## The net spin moments per atom of crystals that contain aluminium

For 11 crystals that contain aluminium I calculated the net spin moments per atom with MS2, using VASP, and the following table sets out the results. For the structures I relied on a prior relaxation with PBEsol, a separate method from the one behind these numbers. Unlike the other values, the mean atomic mass follows from the chemical formula and not from the calculations.

| crystal | mean atomic mass (u) | net moment per atom (μB) |
|---|---|---|
| Er3AlN (Pm-3m) | 109 | 1.7 |
| Dy3AlN (Pm-3m) | 106 | 2.9 |
| AlCoNiPt (Pmmm) | 85 | 0.5 |
| AlFe2Co3 (P-3m1) | 53 | 1.7 |
| La2AlRuO6 (I4/m) | 50 | 0.1 |
| AlFeCo2 (Cmmm) | 50 | 1.3 |
| Al2FeCo3 (P-3m1) | 48 | 0.8 |
| AlRuSb2O6 (C2/m) | 47 | 0.1 |
| YMn2Al3 (P6/mmm) | 47 | 1.0 |
| La2AlFeO6 (I4/m) | 46 | 0.1 |
| CrAl8Mo (C2/m) | 36 | 0.1 |

On the whole, crystals with a higher mean atomic mass also have a larger net spin moment per atom, though the rule is not strict. Not every pair fits. For La2AlRuO6 and YMn2Al3 the mean atomic mass is 50 u and 47 u, the net spin moment per atom 0.1 μB and 1.0 μB, so La2AlRuO6 has the smaller net spin moment per atom in spite of its higher mean atomic mass. Here is another case that does not fit. Compared with AlFeCo2, AlCoNiPt has the higher mean atomic mass, 85 u against 50 u, and still its net spin moment per atom is smaller: 0.5 μB as opposed to 1.3 μB. The 3 crystals that contain oxygen have a mean net spin moment per atom of 0.1 μB, the others one of 1.2 μB. I should add that calculations of this kind cannot show whether every crystal here can be made. Some exist only on paper.